Each row gives one of 14 crystals with the cubic perovskite structure, with the refractive index at 589 nm, lattice parameter a and band gap calculated with HSE06 in VASP 6.6.1.

| crystal | refractive index at 589 nm | a (Å) | band gap (eV) |
|---|---|---|---|
| ZrGeO3 | 2.62 | 4.10 | 2.5 |
| HfGeO3 | 2.58 | 4.06 | 2.6 |
| TiGeO3 | 2.74 | 3.84 | 3.2 |
| LaInO3 | 2.08 | 4.13 | 3.2 |
| SrTiO3 | 2.22 | 3.90 | 3.3 |
| CaTiO3 | 2.20 | 3.85 | 3.4 |
| LaYO3 | 2.13 | 4.28 | 3.5 |
| KTaO3 | 2.12 | 3.99 | 3.5 |
| GeSiO3 | 2.40 | 3.57 | 3.5 |
| NaCdF3 | 1.35 | 4.39 | 4.5 |
| LaAlO3 | 2.00 | 3.78 | 4.9 |
| KCdF3 | 1.41 | 4.43 | 5.1 |
| RbCdF3 | 1.44 | 4.46 | 5.2 |
| CsCdF3 | 1.51 | 4.52 | 5.3 |

As a rule, the band gap is smaller where the refractive index at 589 nm is higher, with some exceptions. One exception is GeSiO3. It has a higher refractive index at 589 nm than LaInO3, 2.40 against 2.08, but a larger band gap, 3.5 eV against 3.2 eV. The 4 crystals that contain cadmium have a mean refractive index at 589 nm of 1.43. The others average 2.31. Down one group of the periodic table, the refractive index at 589 nm rises at every step: NaCdF3 1.35, KCdF3 1.41, RbCdF3 1.44, CsCdF3 1.51.